**Table of distance to the site's neighbours and density of states near the Fermi level for point defects in crystals that contain tantalum**

Here we look at 18 point defects in crystals that contain tantalum. The table shows their distance to the site's neighbours and density of states near the Fermi level. We calculated these values with r2SCAN, using the unnamed plane-wave code.

| crystal | crystal structure | defect | mean distance to neighbours (Å) | DOS within 0.4 eV of the Fermi level (states/eV per atom) |
|---|---|---|---|---|
| Ta | bcc | 1.85% Y | 3.0008 | 1.3 |
| TaW | P2/m | V-doped, cell of 32 atoms | 2.7451 | 0.7 |
| Ti7TaC4 | R3m | Nb-doped, cell of 48 atoms | 2.1548 | 0.5 |
| TaVC2 | P4/mmm | Zr-doped, cell of 32 atoms | 2.2130 | 0.5 |
| TaMo3Se8 | – | V-doped, sheet, cell of 36 atoms | 2.4839 | 0.4 |
| Ta2SiGe | Pmm2 | Sn-doped, cell of 32 atoms | 2.9621 | 0.4 |
| TaWC | P3m1 | O-doped, cell of 27 atoms | 2.2402 | 0.4 |
| Ta2GaC | P6_3/mmc | Si-doped, cell of 32 atoms | 2.3457 | 0.4 |
| TiTa2CN2 | Pm | 25% B | 2.2480 | 0.4 |
| TiTa3C3 | R3m | 8.33% P | 2.3451 | 0.4 |
| TiTaNb2N4 | P3m1 | 6.25% C, +1.5% biaxial strain in the (0001) plane | 2.1587 | 0.3 |
| Ti3Ta3Al2C4 | P-3m1 | Nb-doped, cell of 48 atoms | 2.2418 | 0.3 |
| ZrHf2Ta3N6 | P3m1 | O-doped, cell of 48 atoms | 2.2804 | 0.3 |
| TiTaSi4 | F222 | V-doped, cell of 36 atoms | 2.8177 | 0.3 |
| Ta2W3Si8Ge2 | Fmm2 | 25% Bi | 2.7468 | 0.2 |
| Ti2TaSe6 | – | 16.7% P, sheet | 2.4007 | 0.2 |
| TaNbAl6 | Cmmm | Hf-doped, −0.75% biaxial strain in the (010) plane, cell of 32 atoms | 2.8261 | 0.2 |
| TaAgS3 | Cmcm | Mo-doped, cell of 30 atoms | 2.5421 | 0.1 |

- We looked for a connection between the density of states near the Fermi level and the distance to the site's neighbours. In this table, none is clearly visible.
- Which crystal has the largest distance to the site's neighbours? The answer is Ta with 1.85% Y, with 3.0008 Å. The smallest distance to the site's neighbours is found for Nb-doped Ti7TaC4, with 2.1548 Å.
- Now split the table into two groups. 3 crystals contain silicon. Their mean distance to the site's neighbours is 2.8422 Å. The remaining crystals have a mean distance to the site's neighbours of 2.4151 Å.